Computed minimum direct gap and density in a set of crystals that contain molybdenum

Calculations with PBE in ABINIT 10.8.3 gave the minimum direct gap and density of 9 crystals that contain molybdenum, which are collected in the table. The column for mean atomic mass is obtained from the formula of each crystal and not from the calculations.

| crystal | structure | mean atomic mass (u) | minimum direct gap (eV) | density (g/cm³) |
|---|---|---|---|---|
| CdMoSnO6 | P312 | 47.0 | 2.12 | 5.9 |
| CdMoSiO6 | P312 | 36.9 | 2.12 | 5.3 |
| Li2MoSnO6 | R3 | 32.5 | 2.35 | 5.0 |
| HfCdMoO6 | P312 | 53.6 | 2.39 | 6.8 |
| La2MoO6 | R-3 | 52.2 | 2.47 | 4.2 |
| Li6MoO6 | R-3 | 18.0 | 2.56 | 3.0 |
| Li2HfMoO6 | R3 | 38.4 | 2.62 | 5.9 |
| Li2ZrMoO6 | R3 | 29.7 | 2.75 | 4.5 |
| Li2TiMoO6 | R3 | 25.4 | 2.79 | 4.1 |

The data show that a higher density is usually found alongside a higher mean atomic mass. An exception is found in La2MoO6 and CdMoSiO6: the mean atomic mass of La2MoO6 is higher (52.2 u against 36.9 u), but its density of 4.2 g/cm³ is lower than the 5.3 g/cm³ of CdMoSiO6. Although the atoms of La2MoO6 are heavier on average than those of CdMoSiO6, La2MoO6 has the lower density. This follows from its volume per atom, 20.587 Å³, compared with 11.609 Å³ for CdMoSiO6. Density is mean atomic mass over volume per atom, and here the difference in volume is the larger effect. The density grows at each step of the series Li2TiMoO6 4.1 g/cm³, Li2ZrMoO6 4.5 g/cm³, Li2HfMoO6 5.9 g/cm³, in which one element descends its group. For the 3 entries that contain cadmium, the mean density comes to 6.0 g/cm³. The rest of the table averages 4.5 g/cm³.